Density, maximum zone-centre phonon frequency without LO shift and formation energy across a set of crystals that contain silver

Each row of the table belongs to one of 9 crystals that contain silver and gives density, maximum zone-centre phonon frequency without LO shift and formation energy, calculated with PET-OMat-S in UPET.

| crystal | density (g/cm³) | max. phonon at Γ, no LO shift (cm⁻¹) | formation energy (eV/atom) |
|---|---|---|---|
| Al3Ag2 (P-3m1) | 5.4 | 271 | 0.0231 |
| Ag5AuCl6 (R3) | 4.8 | 242 | -0.4957 |
| In2Ni3Cu2Ag (Pmm2) | 9.3 | 225 | 0.0004 |
| AlGa7Ag4 (Amm2) | 6.5 | 215 | 0.0130 |
| CoCuAg2 (Pmm2) | 9.5 | 203 | 0.3203 |
| AgSe (zinc blende) | 5.8 | 153 | 0.0762 |
| InCuAg2 (I4/mmm) | 9.4 | 150 | 0.0187 |
| Ag5PdSn2 (Pmm2) | 9.7 | 150 | -0.1111 |
| In3Ag5Au4 (P3m1) | 12.2 | 135 | -0.1143 |

On the whole, the crystals with a higher density are those with a lower maximum zone-centre phonon frequency without LO shift, with some exceptions. In2Ni3Cu2Ag runs against this: its density is higher than that of AgSe (9.3 g/cm³ against 5.8 g/cm³), yet its maximum zone-centre phonon frequency without LO shift, 225 cm⁻¹, is higher than the 153 cm⁻¹ of AgSe.